**Point defects in crystals that contain manganese and their calculated distance to the site's neighbours, density of states near the Fermi level and change in volume per atom**

This table contains the distance to the site's neighbours, density of states near the Fermi level and change in volume per atom of 9 point defects in crystals that contain manganese. All values were obtained from calculations with PBE in Quantum ESPRESSO.

```
crystal  crystal structure                      defect  mean distance to neighbours (Å)  DOS within 0.4 eV of the Fermi level (states/eV per atom)  change in volume (%)
MnZn5O6               P3m1                      20% Ga                            1.987                                                       0.10                 2.391
VMn              CsCl type                    6.25% Mo                            2.538                                                       0.55                 1.489
LaMnSi              P4/nmm                      25% In                            2.680                                                       1.01                 4.066
Mn2BiSb              P-6m2                      25% Pb                            2.831                                                       0.56                -0.716
MnZn             CsCl type  Cu-doped, cell of 32 atoms                            2.591                                                       0.58                -0.533
MnNi3           Cu3Au type  Cr-doped, cell of 32 atoms                            2.497                                                       1.06                -0.362
MnIr                P4/mmm  Ti-doped, cell of 32 atoms                            2.703                                                       1.04                 1.071
V2Mn             CdI2 type  Fe-doped, cell of 27 atoms                            2.689                                                       0.84                -0.157
Mn2P                 P-62m                     16.7% B                            2.289                                                       0.83                -3.030
```

Among these crystals, the change in volume per atom is largest for LaMnSi with 25% In (4.066 %) and smallest for Mn2P with 16.7% B (-3.030 %). There is no evident relation in this table between the change in volume per atom of a crystal and its distance to the site's neighbours.